Calculated band gaps of crystals that contain sodium

Calculated values of band gaps are tabulated for 8 crystals that contain sodium. The method is WC and the program SIESTA. The geometries used here come from relaxations with PBE. The mean atomic mass is not a calculated result. It follows from the formula.

```
crystal             mean atomic mass (u)  band gap (eV)
Na3AsP2H18 (P-3m1)                     9            0.0
BaNa9 (P-6m2)                         34            0.0
Na4SnS4 (P-42_1c)                     38            2.0
Na2TaNbO6 (R-3)                       42            2.1
NaLaZr2O6 (P4/mmm)                    44            3.0
NaScSe2 (I4_1/amd)                    56            1.1
NaPd2 (P6_3/mmc)                      79            0.0
NaYBi (I4/mmm)                       107            0.0
```

The band gap does not follow the mean atomic mass in any evident way in these data. Calculated band gaps from WC are, as a rule, smaller than measured gaps.